We report the substitution energy, distance to the site's neighbours and gap between filled and empty levels of 8 germanium-doped crystals that contain silicon, calculated at the PBEsol level with Quantum ESPRESSO.

| crystal | crystal structure | defect | substitution energy (eV) | mean distance to neighbours (Å) | gap between filled and empty levels (eV) |
|---|---|---|---|---|---|
| SiPbC2 | P3m1 | Ge-doped, cell of 48 atoms | 0.8 | 2.07 | 0.00 |
| SiC | P6_3mc | Ge-doped, cell of 32 atoms | 1.3 | 1.95 | 2.08 |
| CaSiSnO5 | C2/c | Ge-doped, cell of 32 atoms | 3.5 | 1.76 | 3.21 |
| SrSi2 | P4_332 | Ge-doped, cell of 24 atoms | -0.1 | 2.44 | 0.00 |
| Si3N4 | P31c | Ge-doped, cell of 28 atoms | 6.8 | 2.17 | 0.00 |
| RuSi | P2_13 | Ge-doped, cell of 32 atoms | 0.9 | 2.73 | 0.21 |
| Ba3SrSi8 | R32 | Ge-doped, cell of 24 atoms | -0.1 | 2.49 | 0.00 |
| SiO2 | P3_221 | Ge-doped, cell of 27 atoms | 3.7 | 1.74 | 5.22 |

As a general tendency, the gap between filled and empty levels is smaller in crystals whose distance to the site's neighbours is larger. An exception appears for Ge-doped RuSi and Ge-doped SiPbC2, where Ge-doped RuSi has the larger distance to the site's neighbours (2.73 Å against 2.07 Å) but a larger gap between filled and empty levels (0.21 eV against 0.00 eV).

The defects are neutral, and their energies refer to atoms exchanged with the pure elements.